For this part of the report we calculated the electron affinity, ionisation energy, mean nearest-neighbour distance and band gap of 7 films that contain cadmium using optB88-vdW in SIESTA, and the results are collected in the table.

| crystal | crystal structure | film | electron affinity (eV) | ionisation energy (eV) | mean nearest-neighbour distance (Å) | band gap (eV) |
|---|---|---|---|---|---|---|
| CdSnO3(100) | C2/m | 5.8 Å | 6.093 | 7.1 | 2.13 | 0.999 |
| Cd2SnO4(010) | Pbam | 10.1 Å | 5.541 | 6.2 | 2.15 | 0.616 |
| Zn3CdO4(10-10) | – | 11 Å, Cd at the surface | 4.791 | 5.3 | 2.00 | 0.514 |
| Cd3Te2S(110) | – | 14 Å, S at the surface | 4.488 | 5.3 | 2.69 | 0.822 |
| CdSnP2(110) | I-42d | 8.3 Å | 4.485 | 5.3 | 2.56 | 0.864 |
| Cd3Te2Se(110) | – | 14 Å, Se at the surface | 4.419 | 5.4 | 2.74 | 0.956 |
| CdTe(110) | – | 14 Å, Te at the surface | 4.078 | 5.2 | 2.82 | 1.128 |

CdSnO3(100) comes out with the highest ionisation energy in the table, 7.1 eV, while CdTe(110) has the lowest, 5.2 eV. When we compare the electron affinity with the ionisation energy, we see that a larger electron affinity usually comes with a higher ionisation energy. This does not hold for Zn3CdO4(10-10) and Cd3Te2Se(110), though: the electron affinity of Zn3CdO4(10-10) is larger (4.791 eV compared with 4.419 eV), yet its ionisation energy is lower than that of Cd3Te2Se(110) (5.3 eV compared with 5.4 eV). On average, the ionisation energy is 6.2 eV for the 3 crystals that contain oxygen and 5.3 eV for the rest.